Computed density and Fermi velocity of crystals that contain chlorine

The table lists density and Fermi velocity for 8 crystals that contain chlorine, calculated at the rev-vdW-DF2 level with VASP 6.6.1.

```
crystal    structure  density (g/cm³)  mean Fermi velocity (×10⁵ m/s)
Mn2PCl          P3m1             3.66                            1.57
CuCl2           R-3m             3.78                            1.51
YCl      zinc blende             3.51                            2.22
ScCl            R-3m             2.91                            0.91
FeCoPCl         Pmm2             4.68                            2.27
YCl        CsCl type             5.08                            7.44
LaCl            R-3m             4.51                            1.10
FeCl2           R-3m             3.44                            1.50
```

The density ranges from 2.91 g/cm³ for ScCl to 5.08 g/cm³ for YCl (CsCl type). A higher density generally goes with a higher Fermi velocity across these crystals. The tendency does not hold for LaCl and YCl (zinc blende). With a higher density (4.51 g/cm³ against 3.51 g/cm³), LaCl still has a lower Fermi velocity (1.10 ×10⁵ m/s against 2.22 ×10⁵ m/s).